For 8 crystals of space group R3 that contain oxygen, the band gaps were calculated with PBE in CP2K and are given below. The structures used here come from an earlier relaxation with PBEsol. No calculation is involved in the mean atomic mass. It is fixed by the formula.

| crystal | band gap (eV) | mean atomic mass (u) |
|---|---|---|
| GaCuSn2O6 | 0.0 | 46.7 |
| Li2Nb2Te3O3 | 0.0 | 63.0 |
| Fe2SnPbO6 | 0.6 | 53.4 |
| In3SbO6 | 1.4 | 56.2 |
| Na2HfMoO6 | 1.9 | 41.6 |
| Li7VO6 | 1.9 | 14.0 |
| LiNb2AgO6 | 2.2 | 39.7 |
| AlGa3O6 | 3.3 | 33.2 |

Across the table, the mean atomic mass largely falls as the band gap rises. Compare In3SbO6 and GaCuSn2O6: band gap 1.4 eV and 0.0 eV, mean atomic mass 56.2 u and 46.7 u. Despite the larger band gap, In3SbO6 has the higher mean atomic mass.